Here are electron affinity and band gap for 14 films that contain arsenic. None of these are measured. They were calculated with PBE+D4 in CP2K. Before these calculations, the structures had been relaxed with PBEsol.

\begin{tabular}{lrrrr}
\hline
crystal & crystal structure & film & electron affinity (eV) & band gap (eV) \\
\hline
Al3Ga2SbAs4(11-20) & R3m & 6.1 Å & 4.95 & 0.16 \\
In2AsN(11-20) & P3m1 & 5.8 Å & 4.55 & 0.37 \\
GaB2As3(110) & Cmc2\_1 & 5.4 Å & 4.35 & 0.73 \\
GaIn2As2N(100) & Imm2 & 5.8 Å & 4.18 & 0.67 \\
Ga3In3As5P(100) & – & 12 Å, P at the surface & 4.17 & 0.95 \\
GaInAs2(100) & – & 12 Å, As at the surface & 4.05 & 0.93 \\
InAs(110) & zinc blende & 8.6 Å & 4.01 & 0.88 \\
AlGa4As5(100) & I-4 & 18.0 Å & 4.00 & 0.95 \\
In5Sb2As3(100) & I-4m2 & 8.9 Å & 3.95 & 0.66 \\
Ga3In3SbAs5(100) & – & 12 Å, Sb at the surface & 3.89 & 0.96 \\
GaIn4As5(11-20) & R3m & 8.5 Å & 3.84 & 0.96 \\
Ga2InSb2As(11-20) & P3m1 & 4.3 Å & 3.65 & 1.15 \\
GaAs(11-20) & wurtzite & 8.0 Å & 3.60 & 1.44 \\
BaGa2As2(010) & P2\_1/c & 19.7 Å & 2.66 & 0.87 \\
\hline
\end{tabular}

The electron affinity ranges from 2.66 eV for BaGa2As2(010) to 4.95 eV for Al3Ga2SbAs4(11-20). Crystals with a larger electron affinity mostly have a smaller band gap. Ga3In3As5P(100) and In5Sb2As3(100) are one exception. The electron affinity of Ga3In3As5P(100) is larger (4.17 eV against 3.95 eV). But its band gap is larger (0.95 eV against 0.66 eV).